## Table of density and mean nearest-neighbour distance across crystals that contain calcium

The following table gives calculated density and mean nearest-neighbour distance for 11 crystals that contain calcium. The calculations used PET-OMat-S and were carried out in UPET. The mean atomic mass follows from the formula, so it does not depend on the method used.

```
crystal,density (g/cm³),mean nearest-neighbour distance (Å),mean atomic mass (u)
SrCa (Pmmn),2.20,3.99,63.8
CaHF (P4_222),2.42,2.37,20.0
CaMoO4 (I4_1/a),4.12,1.90,33.3
Ca2AgGe (Amm2),4.18,2.99,65.2
Ca2CdGe (Fmmm),4.27,3.15,66.3
CaZn2 (Imma),4.43,2.80,56.9
CaMnN2 (P6_3/mmc),4.67,2.15,30.8
CaLiBi (P4/nmm),5.27,3.04,85.3
CaIn2 (P6_3/mmc),5.37,3.08,89.9
CaCd2As2 (P-3m1),5.56,2.81,82.9
Ca3Au3Sb2P (P-6),7.81,2.83,109.5
```

The density spans a range from 2.20 g/cm³ for SrCa up to 7.81 g/cm³ for Ca3Au3Sb2P. Sorting by density and by mean atomic mass gives broadly similar orders, since crystals with a higher density tend to have a higher mean atomic mass. A counterexample: CaMnN2 (density 4.67 g/cm³, mean atomic mass 30.8 u) and SrCa (density 2.20 g/cm³, mean atomic mass 63.8 u). The density of CaMnN2 is higher, yet its mean atomic mass is lower. Why is SrCa less dense than CaMnN2 when its atoms are heavier? They are spread out more, at 48.235 Å³ per atom compared with 10.946 Å³, and with density being mean atomic mass over volume per atom, the volume difference wins.